Log entry, crystals that contain nitrogen: densities of states near the Fermi level

This table holds the densities of states near the Fermi level for 6 crystals that contain nitrogen. None of it is measured: the numbers were computed with PW91, using Quantum ESPRESSO. The atomic positions and cell shapes used here were obtained earlier with PBE. Unlike the other columns, the mean atomic mass is simply worked out from the formula.

\begin{tabular}{lrrr}
\hline
crystal & structure & DOS within 0.2 eV of the Fermi level (states/eV per atom) & mean atomic mass (u) \\
\hline
HfN & rock salt & 0.312 & 96.25 \\
Hf3N2 & R-3m & 0.314 & 112.70 \\
Nb2W2C3N & Fmm2 & 0.376 & 75.44 \\
Hf2Ti3N5 & R-3m & 0.393 & 57.06 \\
HfMoCN & R3m & 0.398 & 75.11 \\
HfTi3N4 & C2/m & 0.423 & 47.26 \\
\hline
\end{tabular}

- The density of states near the Fermi level ranges from 0.312 states/eV per atom for HfN up to 0.423 states/eV per atom for HfTi3N4.
- Crystals with a higher density of states near the Fermi level tend to have a lower mean atomic mass, though this is a tendency and not a strict rule.
- For Hf3N2 and HfN the rule breaks down. The density of states near the Fermi level is 0.314 states/eV per atom for Hf3N2 and 0.312 states/eV per atom for HfN, while the mean atomic mass is 112.70 u for Hf3N2 and 96.25 u for HfN, so the mean atomic mass of Hf3N2 is higher.